## Computed formation energy and volume per atom across crystals of four elements

Here are 11 crystals of four elements, with their formation energy and volume per atom as calculated with PBE+U using VASP. The mean atomic mass is not a result of the calculations. It follows directly from the chemical formula.

| crystal | mean atomic mass (u) | formation energy (eV/atom) | volume per atom (Å³) |
|---|---|---|---|
| Na2CrCoO4 (C2/c) | 28 | -1.91 | 10.18 |
| ScZnCr3O8 (P6_3mc) | 30 | -2.43 | 11.21 |
| Mn3NiAg2O8 (P6_3mc) | 41 | -1.30 | 11.58 |
| Zn2Fe2OF6 (Fd-3m) | 34 | -2.29 | 11.99 |
| Cd3Ni3B4O12 (R3) | 34 | -1.98 | 12.00 |
| VInSi2O6 (C2/c) | 32 | -2.63 | 12.32 |
| LiInCoF6 (P321) | 33 | -2.75 | 12.39 |
| Na3Li2VO4 (Pmn2_1) | 20 | -1.92 | 12.45 |
| Ca4VFeO8 (Cmmm) | 28 | -2.84 | 12.45 |
| RbLaV2O7 (P4/mmm) | 40 | -2.76 | 13.87 |
| TiTlCoF7 (Cmcm) | 44 | -2.96 | 13.95 |

Where the formation energy is higher, the volume per atom is mostly smaller. The tendency has exceptions, among them Na3Li2VO4 and ScZnCr3O8. Although the formation energy of Na3Li2VO4 is higher, at -1.92 eV/atom against -2.43 eV/atom, its volume per atom is larger: 12.45 Å³ against 11.21 Å³. In formation energy, Na2CrCoO4 and Na3Li2VO4 hardly differ (-1.91 eV/atom and -1.92 eV/atom), yet the volume per atom of Na2CrCoO4 is 10.18 Å³ while that of Na3Li2VO4 is 12.45 Å³.